Calculated electron affinity and band gap of films with (100) faces

I used SIESTA with AM05 to calculate the electron affinity and band gap of 6 films with (100) faces. The table collects the results. Before the calculations, the crystal structures had been relaxed with PBE.

```
crystal	crystal structure	film	electron affinity (eV)	band gap (eV)
MgO(100)	P4_2/mnm	5.6 Å	1.4	4.1
MgZnO2(100)	C2/m	12.9 Å	2.6	2.3
ZrO2(100)	I4_1/amd	10.1 Å	2.8	3.6
LiBeAs(100)	P4/nmm	11.3 Å	2.9	1.2
In5AsN4(100)	Imm2	3.7 Å	3.7	1.4
CdHg4Se5(100)	I-4m2	4.4 Å	4.0	1.6
```

No crystal here has a band gap above that of MgO(100) (4.1 eV) or below that of LiBeAs(100) (1.2 eV). The band gap and the electron affinity tend to move in opposite directions, with some exceptions. The tendency does not hold for CdHg4Se5(100) and LiBeAs(100). The band gap of CdHg4Se5(100) is larger (1.6 eV against 1.2 eV), but its electron affinity (4.0 eV) is larger than that of LiBeAs(100) (2.9 eV). The 3 crystals that contain oxygen have a mean band gap of 3.3 eV, the others one of 1.4 eV.